The surface energy and work function of films that contain gold

The 12 films that contain gold in the table below were calculated with r2SCAN in VASP 6.6.1, and for each we give the surface energy and work function.

| crystal | crystal structure | film | surface energy (J/m²) | work function (eV) |
|---|---|---|---|---|
| AuSnSb(001) | P2_13 | 13.3 Å | 0.421 | 4.4 |
| AuSn4(001) | Ccce | 13.0 Å | 0.467 | 4.3 |
| In4Au(110) | Ccce | 8.5 Å | 0.553 | 4.0 |
| In2Au(110) | antifluorite | 11.6 Å | 0.673 | 4.3 |
| InAu3Sb2(100) | I4/mmm | 7.9 Å | 0.686 | 4.7 |
| CuAgAu2Sn2(001) | Immm | 20.3 Å | 0.743 | 4.6 |
| AgAu3(100) | I4/mmm | 8.1 Å | 1.052 | 4.8 |
| BeAu(001) | P2_13 | 9.3 Å | 1.156 | 4.7 |
| AgAu2Pt3(100) | C2 | 4.6 Å | 1.182 | 5.4 |
| MgGaAu2(10-10) | P6_3/mmc | 7.6 Å | 1.212 | 4.4 |
| Al5Cu4Au(010) | Cm | 4.1 Å | 1.281 | 4.7 |
| TiAu4(101) | I4/m | 16.9 Å | 1.519 | 5.1 |

- Crystals with a higher surface energy mostly show a larger work function too, although not every pair need follow this.
- MgGaAu2(10-10) and InAu3Sb2(100) run against this pattern. MgGaAu2(10-10) has the higher surface energy (1.212 J/m² vs. 0.686 J/m²), and still its work function, 4.4 eV, is smaller than the 4.7 eV found for InAu3Sb2(100).
- Averaged over the 3 crystals that contain tin, the surface energy is 0.544 J/m². For the remaining crystals it is 1.035 J/m².